Calculations with r2SCAN+D3(BJ) in the unnamed code were carried out for 10 sheets that contain hafnium. The table gives the resulting layer spacing and mean nearest-neighbour distance.

```
crystal         form  layer spacing (Å)  mean nearest-neighbour distance (Å)
Hf3TiTe8    3 layers               6.94                                2.834
ZrHfTe2Se2  2 layers               6.59                                2.743
Hf2Te3S     2 layers               7.03                                2.699
Zr2HfSe6    2 layers               6.21                                2.674
Hf3Se5S     2 layers               6.20                                2.622
ZrHfTeS3    3 layers               6.30                                2.599
ZrHf2Se4S2  2 layers               6.14                                2.599
HfTi2Se6    2 layers               6.11                                2.572
Zr2Hf3SeS9  2 layers               5.93                                2.553
HfTiSe2S2   3 layers               6.00                                2.497
```

In general, the layer spacing is larger where the mean nearest-neighbour distance is larger, with some exceptions. The tendency does not hold for Hf3Se5S and ZrHfTeS3: with 2.622 Å the mean nearest-neighbour distance of Hf3Se5S is larger than the 2.599 Å of ZrHfTeS3, while the layer spacing of Hf3Se5S, 6.20 Å, is smaller than that of ZrHfTeS3, 6.30 Å. At the two ends of the range in mean nearest-neighbour distance are HfTiSe2S2, with 2.497 Å, and Hf3TiTe8, with 2.834 Å.